Computed density of states near the Fermi level and surface energy across films that contain nickel

For 11 films that contain nickel we calculated the density of states near the Fermi level and surface energy with PBE in the unnamed code, and the results are in the table below.

| crystal | crystal structure | film | DOS within 0.2 eV of the Fermi level (states/eV per atom) | surface energy (J/m²) |
|---|---|---|---|---|
| Ni3Ir(11-20) | R-3m | 5.2 Å | 2.1 | 2.4 |
| Ni3IrSi2Ge2(100) | I4mm | 11.6 Å | 0.4 | 1.0 |
| NiPdGe2(100) | Pmn2_1 | 14.3 Å | 0.4 | 1.2 |
| Fe3Ni4(001) | C2/m | 11.6 Å | 1.0 | 2.1 |
| CoNiGe2(010) | Pmn2_1 | 5.3 Å | 1.1 | 2.0 |
| La2AlGa3Ni2(100) | Cmmm | 8.5 Å | 1.0 | 1.2 |
| Ni6MoSi6(10-11) | P6/mmm | 11.0 Å | 0.6 | 1.8 |
| In2Ni3Bi2(110) | C2/m | 7.9 Å | 0.6 | 0.8 |
| MnCo2Ni(110) | Pmm2 | 4.1 Å | 1.2 | 2.0 |
| NiMoP2(10-10) | P6_3/mmc | 14.5 Å | 0.5 | 1.6 |
| Al5NiPt2Ru2(110) | P4mm | 8.7 Å | 0.5 | 1.5 |

On the whole, the density of states near the Fermi level and the surface energy go up together: a higher density of states near the Fermi level tends to come with a higher surface energy. The trend breaks for La2AlGa3Ni2(100) and NiMoP2(10-10). La2AlGa3Ni2(100) has a density of states near the Fermi level of 1.0 states/eV per atom and NiMoP2(10-10) one of 0.5 states/eV per atom, yet the surface energy is 1.2 J/m² for La2AlGa3Ni2(100) and 1.6 J/m² for NiMoP2(10-10), so lower for La2AlGa3Ni2(100).